**Table of minimum direct gap and ionisation energy for films that contain selenium**

The table below gives the minimum direct gap and ionisation energy for 7 films that contain selenium, all of them calculated with PBE in VASP.

| crystal | crystal structure | film | minimum direct gap (eV) | ionisation energy (eV) |
|---|---|---|---|---|
| GaAgSe2(110) | I-42d | 4.3 Å | 2.367 | 6.0 |
| BeCdTeSe(11-20) | P3m1 | 6.2 Å | 1.967 | 5.7 |
| ZnHg4Se5(11-20) | R3m | 4.4 Å | 1.288 | 5.5 |
| Pb5Se3S2(110) | C2/m | 8.2 Å | 1.064 | 4.7 |
| ZnHg2Se2S(010) | Cm | 8.5 Å | 0.950 | 5.6 |
| Ge2SnTe2Se(11-20) | P3m1 | 8.5 Å | 0.857 | 4.8 |
| InCuSe2(11-20) | R3m | 6.2 Å | 0.365 | 4.9 |

On the whole, the ionisation energy rises with the minimum direct gap: where the minimum direct gap is larger, the ionisation energy is mostly higher too. An exception is Pb5Se3S2(110): its minimum direct gap of 1.064 eV is larger than that of InCuSe2(11-20) (0.365 eV), but its ionisation energy is lower, 4.7 eV compared with 4.9 eV. The calculated ionisation energy is lowest for Pb5Se3S2(110), with 4.7 eV, and highest for GaAgSe2(110), with 6.0 eV.